Computed values of surface energy and mean nearest-neighbour distance: films that contain copper

Values of surface energy and mean nearest-neighbour distance are given for 9 films that contain copper. All were calculated with PET-MAD-S 1.6 in UPET 0.3.1.

```
crystal	crystal structure	film	surface energy (J/m²)	mean nearest-neighbour distance (Å)
CuF2(010)	P2_1/c	9.3 Å	0.8	1.8668
LiCu3(100)	I4/mmm	5.5 Å	1.4	2.4508
AlCu(11-20)	R-3m	5.5 Å	1.4	2.4840
ZnCu2(100)	C2/m	15.7 Å	1.6	2.5116
AlCu3(100)	Pmmn	8.5 Å	1.6	2.5529
Al3Cu(010)	C2/m	6.9 Å	1.2	2.5999
NiCuAgSn(110)	F-43m	4.4 Å	1.0	2.6096
Al5Cu(100)	Cmmm	7.9 Å	1.2	2.6757
YCu(110)	CsCl type	4.8 Å	1.0	2.7481
```

The largest mean nearest-neighbour distance in the table belongs to YCu(110) (2.7481 Å), the smallest mean nearest-neighbour distance to CuF2(010) (1.8668 Å). Sorting the entries by surface energy does not bring the mean nearest-neighbour distance into any clear order.